Calculated lattice parameter b, Fermi velocity and lattice parameter c of crystals of space group Pmm2 that contain germanium

Using PBE in GPAW, I worked out the lattice parameter b, Fermi velocity and lattice parameter c for 14 crystals of space group Pmm2 that contain germanium, and these calculated values make up the table below.

| crystal | b (Å) | mean Fermi velocity (×10⁵ m/s) | c (Å) |
|---|---|---|---|
| TiNbGe2 | 4.264 | 5.2 | 5.215 |
| TiVGe2 | 4.134 | 3.9 | 5.071 |
| TiWGe2 | 4.117 | 5.6 | 4.954 |
| TaGeSnC | 3.744 | 4.6 | 6.436 |
| GeSn2Pb | 4.628 | 6.0 | 6.568 |
| NbGeSnC | 3.737 | 4.2 | 6.454 |
| HfGeSnC | 3.660 | 4.2 | 6.740 |
| VWGe2 | 3.877 | 3.5 | 5.174 |
| Ge2SnPb | 4.493 | 5.3 | 6.465 |
| SiGe2C | 3.817 | 9.1 | 5.351 |
| NiPdSiGe | 3.371 | 6.1 | 4.990 |
| Ni2SiGe | 3.276 | 5.7 | 4.797 |
| GeSn2C | 4.315 | 6.2 | 6.108 |
| TiTaGe2 | 4.254 | 5.9 | 5.203 |

The Fermi velocity is highest for SiGe2C, at 9.1 ×10⁵ m/s, and lowest for VWGe2, at 3.5 ×10⁵ m/s. In this table there is no clear relationship between the Fermi velocity and the lattice parameter b. The mean Fermi velocity is 7.0 ×10⁵ m/s for the 3 crystals that contain silicon and 5.0 ×10⁵ m/s for all the others.